### Computed density and volume per atom of crystals that contain tungsten

Using VASP 6.6.1 and PBE, we determined the density and volume per atom of 7 crystals that contain tungsten. The table summarizes these results. Unlike the other columns, the mean atomic mass was derived from the formula rather than calculated.

| crystal | structure | density (g/cm³) | mean atomic mass (u) | volume per atom (Å³) |
|---|---|---|---|---|
| TiWN2 | P-3m1 | 10.8 | 64.9 | 10.0 |
| WGe | I-4m2 | 12.4 | 128.2 | 17.2 |
| CoW | rock salt | 13.9 | 121.4 | 14.5 |
| AgW | Pmma | 14.6 | 145.9 | 16.6 |
| W3Mo2 | R-3m | 15.4 | 148.7 | 16.0 |
| W3Si | I4/mmm | 15.6 | 144.9 | 15.4 |
| W2O | R-3m | 16.4 | 127.9 | 12.9 |

The largest volume per atom in the table was found for WGe, at 17.2 Å³, and the smallest for TiWN2, at 10.0 Å³. The data showed a general tendency for the volume per atom to be larger where the mean atomic mass was higher. The tendency did not hold for W3Mo2 compared with WGe: with a higher mean atomic mass (148.7 u against 128.2 u), W3Mo2 had a smaller volume per atom, 16.0 Å³ against 17.2 Å³. The crystals WGe and W2O had nearly the same mean atomic mass (128.2 u and 127.9 u) but clearly different values of volume per atom (17.2 Å³ and 12.9 Å³).